### Crystals with the cubic perovskite structure: calculated volume per atom and band gap

The table below lists volume per atom and band gap for 13 crystals with the cubic perovskite structure. All values were calculated with LDA in VASP. With LDA, calculated band gaps tend to come out smaller than measured values. LDA usually gives volumes slightly smaller than measured, and so densities slightly too high.

| crystal | volume per atom (Å³) | band gap (eV) |
|---|---|---|
| RbWO3 | 12.21 | 0.000 |
| CsTlI3 | 43.41 | 0.000 |
| RbAgF3 | 15.40 | 0.000 |
| NaMoN3 | 12.04 | 0.000 |
| RbCuF3 | 12.63 | 0.000 |
| SrGeS3 | 21.09 | 0.000 |
| SrGeSe3 | 24.79 | 0.000 |
| SrGeO3 | 10.89 | 0.367 |
| CsPbCl3 | 33.86 | 1.522 |
| SrSnO3 | 13.15 | 1.622 |
| RbCdCl3 | 26.38 | 1.634 |
| HfPbO3 | 13.55 | 2.379 |
| RbZnF3 | 13.14 | 3.760 |

No clear trend links the volume per atom to the band gap within this table. With almost equal volumes per atom of 13.15 Å³ and 13.14 Å³, SrSnO3 and RbZnF3 still differ clearly in band gap: 1.622 eV against 3.760 eV. Replacing one element by its heavier group neighbours raises the volume per atom each time: SrGeO3 10.89 Å³, SrGeS3 21.09 Å³, SrGeSe3 24.79 Å³. CsTlI3 shows the largest volume per atom in the table, at 43.41 Å³, while SrGeO3 shows the smallest, at 10.89 Å³.